## A table of densities of states near the Fermi level for crystals that contain indium

The table below collects the densities of states near the Fermi level for 9 crystals that contain indium, computed with BEEF-vdW in VASP 6.6.1. For the structures, we used ones already relaxed with r2SCAN, a separate method from the one used here. Mean atomic mass is different: there is no calculation behind it, just the chemical formula.

| crystal | structure | DOS within 0.2 eV of the Fermi level (states/eV per atom) | mean atomic mass (u) |
|---|---|---|---|
| InAu3Sb2 | I4/mmm | 0.42 | 158.21 |
| In2Au2PdSb | R3m | 0.43 | 141.96 |
| ScInCu | P6_3/mmc | 0.79 | 74.44 |
| Zr3AlIn2 | P4/mmm | 0.76 | 88.38 |
| Ti3In3Ir2 | P-62m | 0.45 | 109.06 |
| Li2InSbSe4 | I-4m2 | 0.10 | 70.79 |
| In2CuAu2Sb | R3m | 0.37 | 134.81 |
| In2Ag | I4/mcm | 0.41 | 112.50 |
| In2Au2SnSb | R3m | 0.35 | 144.01 |

As for density of states near the Fermi level and mean atomic mass, I can't see a clear link between them in these numbers.